This table holds calculated surface energy, minimum direct gap and mean nearest-neighbour distance for 17 films with (110) faces. The method is PBE, and the program is GPAW.

```
crystal       crystal structure    film  surface energy (J/m²)  minimum direct gap (eV)  mean nearest-neighbour distance (Å)
LiI(110)              rock salt   4.3 Å                    0.1                    3.930                               2.6960
CsI(110)              CsCl type  16.5 Å                    0.1                    3.355                               3.9993
ZnF2(110)                rutile  13.6 Å                    0.4                    3.041                               2.0191
Li2Te(110)         antifluorite  11.5 Å                    0.3                    2.750                               2.7713
AgGaS2(110)               I-42d   6.1 Å                    0.4                    1.928                               2.3207
NbNO(110)                I4_1md   8.4 Å                    1.2                    1.736                               1.8762
ZnTe(110)           zinc blende  10.9 Å                    0.3                    1.632                               2.6304
ZnGeP2(110)               I-42d   3.9 Å                    0.6                    1.367                               2.2791
MgSe(110)             rock salt   7.8 Å                    0.6                    1.321                               2.5846
InAgSe2(110)              I-42d   6.6 Å                    0.3                    1.315                               2.5819
BP(110)             zinc blende   8.0 Å                    2.0                    1.137                               1.9303
GaCuSe2(110)              I-42d  10.1 Å                    0.3                    0.907                               2.4050
MgSiAs2(110)              I-42d   8.4 Å                    0.6                    0.888                               2.4074
TiSnS4(110)                Imma   5.1 Å                    0.2                    0.880                               2.3665
GaAs(110)           zinc blende  14.2 Å                    0.6                    0.765                               2.4847
Li3Sb(110)                Fm-3m   4.6 Å                    0.5                    0.601                               2.6514
CdO(110)            zinc blende  10.9 Å                    0.7                    0.472                               2.1686
```

The mean nearest-neighbour distance ranges from 1.8762 Å for NbNO(110) up to 3.9993 Å for CsI(110). Crystals with a larger mean nearest-neighbour distance mostly have a lower surface energy. TiSnS4(110) and Li3Sb(110) are one counterexample. The mean nearest-neighbour distance of Li3Sb(110) (2.6514 Å) is larger than that of TiSnS4(110) (2.3665 Å), but the surface energy of Li3Sb(110) (0.5 J/m²) is higher than that of TiSnS4(110) (0.2 J/m²).